**Table of mean nearest-neighbour distance and minimum direct gap for crystals that contain titanium**

Using PBEsol+U as implemented in SIESTA, the mean nearest-neighbour distance and minimum direct gap were computed for 12 crystals that contain titanium. The table summarizes these values. The mean atomic mass is derived from the composition given by the formula, not from any calculation.

```
crystal,structure,mean nearest-neighbour distance (Å),minimum direct gap (eV),mean atomic mass (u)
LaTi2AgO6,P4/mmm,2.09,2.534,43.9
TiGeN2O,Cc,1.82,2.706,32.9
Ba2HfTiO6,P4/mmm,2.18,2.415,59.7
TiO2,P6_222,1.83,3.683,26.6
TiWO5,I4mm,1.85,0.826,44.5
Sr2HfTiO6,I4/m,2.11,3.046,49.8
ZrTiPb2O6,Imm2,2.09,2.601,64.9
BaTiAl2O6,I-42m,2.00,1.960,33.5
BaCaTi2O6,P4/mmm,2.11,2.341,36.9
Ca2TiSnO6,P4mm,2.05,2.965,34.3
PbTiO3,Amm2,2.08,2.088,60.6
TiTl2F6,P-3m1,2.12,4.104,63.4
```

The values of minimum direct gap span the interval between TiWO5, at 0.826 eV, and TiTl2F6, at 4.104 eV. For the crystals listed, the mean nearest-neighbour distance and the minimum direct gap appear to vary independently of each other. Little separates BaCaTi2O6 and TiTl2F6 in mean nearest-neighbour distance (2.11 Å and 2.12 Å), but their minimum direct gap clearly differs, at 2.341 eV and 4.104 eV respectively.